Results for point defects in crystals that contain palladium: defect formation energy and density of states near the Fermi level

We computed the defect formation energy and density of states near the Fermi level of 9 point defects in crystals that contain palladium at the PBE level in GPAW, and the table gathers the values.

| crystal | crystal structure | defect | defect formation energy (eV) | DOS within 0.4 eV of the Fermi level (states/eV per atom) |
|---|---|---|---|---|
| LiPdPt6 | P4/mmm | B interstitial, cell of 33 atoms | -0.416 | 1.0 |
| Li4In2CdPd | R3m | Cd-on-Li antisite (site 2 of 4), cell of 32 atoms | 0.251 | 0.3 |
| PdSe2 | Pa-3 | Pd-on-Se antisite, cell of 24 atoms | 0.389 | 0.6 |
| Pd6Si2Ge | P3 | Ge-on-Si antisite (site 2 of 2), cell of 27 atoms | 0.620 | 0.2 |
| Ag3Pd | Cu3Au type | Pd vacancy, cell of 31 atoms | 0.756 | 0.3 |
| ZnPd2 | Pnma | Zn-on-Pd antisite (site 1 of 2), cell of 24 atoms | 1.510 | 0.4 |
| PdSi | Pnma | Pd vacancy, cell of 31 atoms | 1.970 | 0.3 |
| ZnAl4Pd | I222 | Pd vacancy, −1.2% biaxial strain in the (100) plane, cell of 23 atoms | 2.103 | 0.4 |
| PdAs2 | Pa-3 | Pd vacancy, cell of 23 atoms | 2.318 | 0.4 |

We find no clear relation between the density of states near the Fermi level and the defect formation energy in this table. At the top end of the defect formation energy values sits the Pd vacancy in PdAs2 with 2.318 eV. At the bottom end is the B interstitial in LiPdPt6 with -0.416 eV. All defects are neutral, and their energies refer to atoms exchanged with the pure elements.